Calculated minimum optical phonon frequency, maximum zone-centre phonon frequency without LO shift and volume per atom for crystals of two elements

Let's start with the table. It has 11 crystals of two elements, and the minimum optical phonon frequency, maximum zone-centre phonon frequency without LO shift and volume per atom for each come from calculations with PBE+D3(BJ) in VASP.

| crystal | structure | min. optical phonon at Γ (cm⁻¹) | max. phonon at Γ, no LO shift (cm⁻¹) | volume per atom (Å³) |
|---|---|---|---|---|
| BN | wurtzite | 473.34 | 1122.0 | 5.88 |
| SiC | P6_3mc | 190.92 | 914.9 | 10.27 |
| WS2 | P6_3/mmc | 30.19 | 438.2 | 17.41 |
| As2S3 | R-3m | 73.79 | 342.2 | 19.80 |
| GaS | P-6m2 | 26.05 | 359.6 | 21.39 |
| NiBr2 | R-3m | 103.95 | 203.9 | 23.12 |
| AuCl | P4_2/ncm | 26.61 | 332.2 | 24.61 |
| Mg2Sn | antifluorite | 198.34 | 222.1 | 25.32 |
| GaTe | P-6m2 | 20.25 | 282.0 | 29.82 |
| AgI | P4/nmm | 37.27 | 121.5 | 30.07 |
| SiTe2 | Ibam | 51.83 | 393.6 | 31.92 |

For volume per atom, the two ends are SiTe2 at 31.92 Å³ and BN at 5.88 Å³. A crystal with a higher maximum zone-centre phonon frequency without LO shift here usually has a smaller volume per atom, though it isn't a strict rule. If you compare SiTe2 with NiBr2, it goes against the trend. SiTe2 has the higher maximum zone-centre phonon frequency without LO shift (393.6 cm⁻¹ against 203.9 cm⁻¹), and still its volume per atom (31.92 Å³) is larger than that of NiBr2 (23.12 Å³).